Results for crystals that contain molybdenum: densities of states near the Fermi level

I have now computed densities of states near the Fermi level for 11 crystals that contain molybdenum with LDA, running Quantum ESPRESSO, and the results are collected in the following table. The starting point was a set of structures relaxed earlier with PBE. Mean atomic masses follow from the formulas alone. They are not output of the calculations.

<table>
<tr><th>crystal</th><th>structure</th><th>mean atomic mass (u)</th><th>DOS within 0.2 eV of the Fermi level (states/eV per atom)</th></tr>
<tr><td>WMo2</td><td>Fmmm</td><td>125.2</td><td>0.56</td></tr>
<tr><td>VMoB2</td><td>I4_1md</td><td>42.1</td><td>0.44</td></tr>
<tr><td>Ir2MoB4</td><td>Immm</td><td>74.8</td><td>0.26</td></tr>
<tr><td>AlMo6Si</td><td>Pm-3</td><td>78.8</td><td>0.51</td></tr>
<tr><td>NbMo4</td><td>Fmmm</td><td>95.3</td><td>0.55</td></tr>
<tr><td>MoGe</td><td>P2_13</td><td>84.3</td><td>0.76</td></tr>
<tr><td>Mo3N2</td><td>R3m</td><td>63.2</td><td>0.54</td></tr>
<tr><td>TaMo2</td><td>Fmmm</td><td>124.3</td><td>0.53</td></tr>
<tr><td>Co2MoB4</td><td>Immm</td><td>36.7</td><td>0.27</td></tr>
<tr><td>TiMoCN</td><td>P3m1</td><td>42.5</td><td>0.37</td></tr>
<tr><td>Ba2FeMoO6</td><td>Fm-3m</td><td>52.2</td><td>0.21</td></tr>
</table>

- I find the highest density of states near the Fermi level for MoGe, at 0.76 states/eV per atom, and the lowest density of states near the Fermi level for Ba2FeMoO6, at 0.21 states/eV per atom.
- As far as I can see, the density of states near the Fermi level tends to follow the mean atomic mass: where the mean atomic mass is higher, the density of states near the Fermi level is usually higher too.
- The trend does not hold for Ir2MoB4 and VMoB2. Although the mean atomic mass of Ir2MoB4 is higher (74.8 u compared with 42.1 u), its density of states near the Fermi level of 0.26 states/eV per atom is lower than the 0.44 states/eV per atom of VMoB2.
- Among the crystals that contain boron, 3 in all, the density of states near the Fermi level averages 0.32 states/eV per atom, against 0.50 states/eV per atom for the others.